### Crystals of four elements and their calculated Fermi velocity, formation energy and density of states near the Fermi level

The Fermi velocity, formation energy and density of states near the Fermi level of 6 crystals of four elements, calculated at the PBEsol level with GPAW, are listed in the table. The mean atomic mass is not a calculated result but follows directly from the chemical formula.

| crystal | structure | mean Fermi velocity (×10⁵ m/s) | mean atomic mass (u) | formation energy (eV/atom) | DOS within 0.2 eV of the Fermi level (states/eV per atom) |
|---|---|---|---|---|---|
| TiWCN | R3m | 6.31 | 64.43 | -0.791 | 0.33 |
| SnPbPF | Amm2 | 5.38 | 93.97 | -0.607 | 0.26 |
| TiAlCoNi | P4mm | 2.68 | 48.12 | -0.532 | 0.93 |
| AgHgBrCl | P3m1 | 1.60 | 105.95 | -0.241 | 0.85 |
| GaTlTeSe | P4mm | 6.48 | 120.17 | -0.105 | 0.41 |
| TiCuIrW | P4mm | 2.23 | 121.87 | -0.080 | 0.78 |

A higher mean atomic mass is generally accompanied by a higher formation energy, although the trend is not strict. An exception is provided by TiWCN and TiAlCoNi: TiWCN has the higher mean atomic mass (64.43 u against 48.12 u), yet its formation energy is lower (-0.791 eV/atom against -0.532 eV/atom). The highest formation energy is found for TiCuIrW (-0.080 eV/atom), the lowest for TiWCN (-0.791 eV/atom).